This table presents the band gaps of 16 crystals of two elements. The values were computed with EV93 using VASP. The crystal structures used in these calculations had previously been relaxed with HSE06. The column for mean atomic mass follows from the formula of each crystal and does not depend on the calculations.

| crystal | structure | mean atomic mass (u) | band gap (eV) |
|---|---|---|---|
| ZnTe | R3m | 96.5 | 1.714 |
| AlSb | zinc blende | 74.4 | 1.561 |
| ZnSe | R3m | 72.2 | 1.925 |
| RuSi | P2_13 | 64.6 | 0.251 |
| In2O3 | R-3c | 55.5 | 1.672 |
| ZnS | R3m | 48.7 | 2.819 |
| Ga4C3 | R-3m | 45.0 | 0.519 |
| ZnO | wurtzite | 40.7 | 1.196 |
| SrO2 | Cmcm | 39.9 | 2.949 |
| GeO2 | P3_121 | 34.9 | 4.030 |
| Al2O3 | R-3c | 20.4 | 6.679 |
| MgO | wurtzite | 20.2 | 4.117 |
| SiC | P3m1 | 20.0 | 1.927 |
| SiO2 | P6_3/mmc | 20.0 | 5.427 |
| SiO2 | P3_221 | 20.0 | 6.441 |
| Li2O | Pnma | 10.0 | 6.205 |

A higher mean atomic mass is usually accompanied by a smaller band gap in this table. Not every crystal fits. ZnTe has a higher mean atomic mass than Ga4C3 (96.5 u against 45.0 u), but a larger band gap (1.714 eV against 0.519 eV).